**Elastic constant C13 and Young's modulus for a set of crystals that contain antimony**

This table holds calculated values of the elastic constant C13 and Young's modulus for 10 crystals that contain antimony. All calculations used GFN1-xTB and were run in tblite 0.8.0.

```
crystal	structure	C13 (GPa)	Young's modulus (GPa)
Ga4SbAs3	P6_3mc	29.7	70
Mo6SbSe8	R-3	31.2	75
Al2Ga4SbAs5	P3m1	31.8	52
Ga7SbAs5P	R3m	32.7	69
Ga5InSbAs5	P3m1	33.0	65
Al2Ga5SbAs6	R3m	34.8	56
Al3Ga3SbP5	P3m1	36.1	80
Al2Ga2SbAs3	R3m	36.4	68
Ga7SbAs6	I-4m2	43.0	69
Al4SbAsP2	P-42m	46.8	63
```

No clear tendency links the Young's modulus to the elastic constant C13 in this table. The Young's modulus barely separates Ga4SbAs3 and Ga7SbAs6, at 70 GPa and 69 GPa. The elastic constant C13 does: 29.7 GPa against 43.0 GPa. Calculations of this kind do not show whether all of these crystals can be made, and some of them exist only on paper.